Crystals that contain platinum: Fermi velocity and density of states near the Fermi level

The values in the table are not measured but calculated: Fermi velocity and density of states near the Fermi level for 18 crystals that contain platinum, obtained with LDA in GPAW 26.7.0. A relaxation with PBEsol preceded these calculations and provided the crystal structures. Unlike the other columns, the mean atomic mass comes straight from the formula and not from the calculations.

| crystal | mean Fermi velocity (×10⁵ m/s) | mean atomic mass (u) | DOS within 0.2 eV of the Fermi level (states/eV per atom) |
|---|---|---|---|
| TiPtSi2 (Pmmm) | 4.44 | 75 | 0.55 |
| MnFeNiPt (P4mm) | 2.10 | 91 | 1.39 |
| Fe2CoPt (P-6m2) | 2.40 | 91 | 1.20 |
| FeCo2Pt (Pmmm) | 2.79 | 92 | 1.13 |
| Ni3Pt (Cu3Au type) | 2.46 | 93 | 1.72 |
| Co2NiPt (P3m1) | 3.52 | 93 | 0.89 |
| Fe2PdPt (I4/mmm) | 4.38 | 103 | 0.66 |
| FeNiPdPt (Pmmm) | 3.02 | 104 | 0.96 |
| Cu2PtRh (I-4m2) | 1.91 | 106 | 1.32 |
| Cu2Pt (P-3m1) | 8.21 | 107 | 0.36 |
| Cu2AgPt (Pmm2) | 6.75 | 108 | 0.36 |
| NiPtRu2 (P3m1) | 3.18 | 114 | 1.28 |
| TiPt (Pmma) | 3.36 | 121 | 1.02 |
| CuPt (WC type) | 7.74 | 129 | 0.41 |
| PtSe (rock salt) | 10.85 | 137 | 0.51 |
| ZnAgPt2 (Pmmm) | 7.97 | 141 | 0.34 |
| CdPt (WC type) | 6.80 | 154 | 0.54 |
| PdPtPbSb (P3m1) | 7.58 | 158 | 0.45 |

Here the Fermi velocity and the density of states near the Fermi level tend to move in opposite directions. Check PtSe and Cu2AgPt for yourself. PtSe has the higher Fermi velocity (10.85 ×10⁵ m/s, against 6.75 ×10⁵ m/s for Cu2AgPt), yet its density of states near the Fermi level (0.51 states/eV per atom) is higher than that of Cu2AgPt (0.36 states/eV per atom). We see the same departure from the trend for Ni3Pt and Cu2PtRh. Although Ni3Pt has a higher Fermi velocity than Cu2PtRh (2.46 ×10⁵ m/s versus 1.91 ×10⁵ m/s), its density of states near the Fermi level (1.72 states/eV per atom) is higher than that of Cu2PtRh (1.32 states/eV per atom). Splitting the table helps: the 5 crystals that contain nickel average 2.86 ×10⁵ m/s in Fermi velocity, while the others average 5.78 ×10⁵ m/s. The Fermi velocity ranges from 1.91 ×10⁵ m/s for Cu2PtRh up to 10.85 ×10⁵ m/s for PtSe.